Results for crystals of space group R3m (net spin moments per atom)

I calculated the net spin moments per atom of 13 crystals of space group R3m with PBE, using SIESTA 5.4.2, and the values are collected in the table below. The crystal structures I started from were relaxed with PBEsol. The mean atomic mass I list is simply worked out from the formula of each crystal.

| crystal | net moment per atom (μB) | mean atomic mass (u) |
|---|---|---|
| MnPbTeS | 1.2 | 105.45 |
| Mn2NiAuSb2 | 1.5 | 101.51 |
| MnZnTe2 | 1.2 | 93.88 |
| ZrHf2V2Se10 | 0.3 | 89.32 |
| MnCuTeSe | 1.0 | 81.26 |
| CoNi2Pd2 | 0.7 | 77.83 |
| BiFeO3 | 0.7 | 62.56 |
| ZrHf2V2S10 | 0.2 | 58.05 |
| Li2Ta3MnO8 | 0.3 | 52.83 |
| Li4In2CoCu | 0.1 | 47.48 |
| CrCuS2 | 0.8 | 44.92 |
| MgAl3GaCuO8 | 0.1 | 26.18 |
| LiMg2Mn3O8 | 0.6 | 24.88 |

Where the net spin moment per atom is larger, the mean atomic mass is mostly higher as well. An exception I noticed is CrCuS2: its net spin moment per atom of 0.8 μB is above the 0.3 μB of ZrHf2V2Se10, but its mean atomic mass, 44.92 u, is lower than the 89.32 u I get for ZrHf2V2Se10. I see this again for LiMg2Mn3O8 against ZrHf2V2S10. The values of 0.6 μB and 0.2 μB make LiMg2Mn3O8 the one with the larger net spin moment per atom, whereas its mean atomic mass, at 24.88 u, is lower than the value for ZrHf2V2S10, 58.05 u. Split by whether they contain tellurium, the crystals give mean net spin moments per atom of 1.1 μB (those 3) and 0.5 μB (the rest).